Listed here are 6 lead-doped crystals together with their change in volume per atom and distance to the site's neighbours. All values were obtained from HSEsol calculations carried out in the unnamed plane-wave code.

```
crystal     crystal structure                      defect  change in volume (%)  mean distance to neighbours (Å)
CoSn2                  I4/mcm  Pb-doped, cell of 24 atoms                   0.8                           3.1188
AlPt3              Cu3Au type  Pb-doped, cell of 32 atoms                   2.0                           2.8200
Ga2Ag2TeS3                 C2  Pb-doped, cell of 32 atoms                   2.9                           2.7156
Al3Rh2Ru               P4/mmm  Pb-doped, cell of 24 atoms                   3.3                           2.6427
Y2O3                     Ia-3  Pb-doped, cell of 40 atoms                   0.7                           2.3377
ZnSnF6                    R-3  Pb-doped, cell of 32 atoms                   0.9                           2.0463
```

A trend linking the distance to the site's neighbours to the change in volume per atom cannot be discerned among these values.